Below are density, band gap and volume per atom for 8 crystals that contain lanthanum, as obtained from calculations with PBEsol in CP2K 2026.2. The mean atomic mass is listed for reference. It was not computed. It is fixed by the formula. PBEsol usually underestimates band gaps compared with measurement. Some of these crystals exist only on paper. Calculations like these do not settle whether they can be made.

```
crystal,density (g/cm³),mean atomic mass (u),band gap (eV),volume per atom (Å³)
La5YO9 (R3),6.5,61.8,3.8,15.79
LaGa3Rh (I4mm),7.7,90.2,0.0,19.53
LaCuSeO (P4/nmm),6.9,74.4,1.5,17.80
NaLaTa2O6 (Fm-3m),8.2,62.0,0.0,12.57
KLaRu2O6 (Imm2),6.6,47.6,0.0,12.03
LaCuTe2 (R-3m),6.7,114.4,0.4,28.42
La2TaNbO8 (C2),6.9,56.6,3.6,13.66
La2H2C (I-4m2),3.9,58.4,0.0,24.94
```

Which crystal has the largest volume per atom? It is LaCuTe2, at 28.42 Å³. The smallest belongs to KLaRu2O6, at 12.03 Å³. There is a trend here. As the mean atomic mass goes up, the volume per atom tends to go up too. Expect some exceptions. Here is a case that breaks the rule. LaCuSeO has a mean atomic mass of 74.4 u, La2H2C one of 58.4 u. So the mean atomic mass is higher for LaCuSeO. Its volume per atom is 17.80 Å³, though, and that is smaller than 24.94 Å³ for La2H2C.